## Results for lanthanum-doped crystals: distance to the site's neighbours, substitution energy and change in volume per atom

The table lists the distance to the site's neighbours, substitution energy and change in volume per atom of 11 lanthanum-doped crystals, as calculated with PET-OMAD-S in UPET.

| crystal | crystal structure | defect | mean distance to neighbours (Å) | substitution energy (eV) | change in volume (%) |
|---|---|---|---|---|---|
| BaPtSi3 | I4mm | La-doped, cell of 25 atoms | 3.30 | -1.06 | -1.6 |
| Ca3As2P | P-62m | La-doped, cell of 36 atoms | 2.98 | -0.58 | 0.7 |
| Lu8Te | P-62m | La-doped, cell of 27 atoms | 3.48 | -0.07 | 1.2 |
| SrCu2O3 | Pmmn | La-doped, cell of 48 atoms | 2.59 | -0.01 | 0.0 |
| Ba3N | P6_3/mcm | La-doped, cell of 24 atoms | 2.32 | 0.01 | -2.2 |
| YSi2 | I4_1/amd | La-doped, cell of 30 atoms | 3.09 | 0.07 | 1.1 |
| CaCu2O3 | Pmmn | La-doped, cell of 48 atoms | 2.48 | 0.23 | 1.6 |
| YSb | rock salt | La-doped, cell of 32 atoms | 3.13 | 0.43 | 1.2 |
| YB4 | P4/mbm | La-doped, cell of 40 atoms | 2.84 | 1.05 | 1.2 |
| Y2PN | R-3m | La-doped, cell of 28 atoms | 2.70 | 1.09 | 1.8 |
| ZrHf2TiO8 | I-42m | La-doped, cell of 48 atoms | 2.43 | 4.77 | 3.3 |

Crystals with a larger change in volume per atom mostly have a higher substitution energy as well. Not all crystals follow this pattern. For La-doped Ca3As2P, the change in volume per atom is 0.7 % and thus larger than the -2.2 % of La-doped Ba3N, while the substitution energy of La-doped Ca3As2P (-0.58 eV) is lower than that of La-doped Ba3N (0.01 eV). Another exception is found for La-doped Lu8Te and La-doped YSi2. Although La-doped Lu8Te has the larger change in volume per atom (1.2 % against 1.1 %), its substitution energy of -0.07 eV is lower than that of La-doped YSi2 (0.07 eV). The substitution energy is highest for La-doped ZrHf2TiO8 and lowest for La-doped BaPtSi3, with values of 4.77 eV and -1.06 eV respectively. The mean substitution energy is 1.66 eV for the 3 crystals that contain oxygen and 0.12 eV for all others.